**Point defects in crystals that contain aluminium, calculated distance to the site's neighbours and substitution energy**

Using MACE 0.3.16 with MACE-MPA-0, we computed the distance to the site's neighbours and substitution energy of 17 point defects in crystals that contain aluminium. The table gives the values.

| crystal | crystal structure | defect | mean distance to neighbours (Å) | substitution energy (eV) |
|---|---|---|---|---|
| Al2O3 | R-3c | N-doped, cell of 40 atoms | 1.8974 | 4.99 |
| AlGaCu2O4 | P-3m1 | Zn-doped, −1.2% biaxial strain in the (0001) plane, cell of 32 atoms | 2.0368 | 4.91 |
| Cr2Al | I4/mmm | Pb-doped, cell of 27 atoms | 2.8359 | 2.91 |
| Al2Ga3InN6 | P3m1 | Se-doped, cell of 36 atoms | 2.4644 | 2.28 |
| Al5Ag | P2/m | B-doped, cell of 36 atoms | 2.8474 | 1.59 |
| Al2Ru | I4/mmm | Mn-doped, cell of 27 atoms | 2.7695 | 1.22 |
| AlPt3 | P4/mbm | Ga-doped, cell of 32 atoms | 2.7142 | 1.00 |
| NbAlFe2 | Heusler | W-doped, cell of 32 atoms | 2.5356 | 0.80 |
| Al5Co2 | P6_3/mmc | Si-doped, cell of 28 atoms | 2.7740 | 0.34 |
| Al6Ge5 | R-3c | Sb-doped, cell of 66 atoms | 2.8354 | 0.04 |
| AlNiCu | P3m1 | Zn-doped, cell of 27 atoms | 2.6300 | 0.01 |
| Al2InSb3 | Cm | Mg-doped, cell of 24 atoms | 2.7925 | -0.18 |
| TiAl3 | Cu3Au type | Zr-doped, cell of 32 atoms | 2.8569 | -0.23 |
| Al4GaAs4P | R3m | Se-doped, cell of 40 atoms | 2.5687 | -0.27 |
| Al6CoRh2Ru3 | Cmmm | Ni-doped, cell of 48 atoms | 2.6172 | -0.29 |
| Al2GaIn3N6 | Cm | O-doped, cell of 24 atoms | 1.8642 | -2.73 |
| YAl3In2N6 | P3m1 | O-doped, cell of 48 atoms | 2.2936 | -3.03 |

The substitution energy ranged from -3.03 eV for O-doped YAl3In2N6 to 4.99 eV for N-doped Al2O3. We found no clear connection between the distance to the site's neighbours and the substitution energy of these crystals.

All defects were treated as neutral. Their energies refer to atoms exchanged with the pure elements.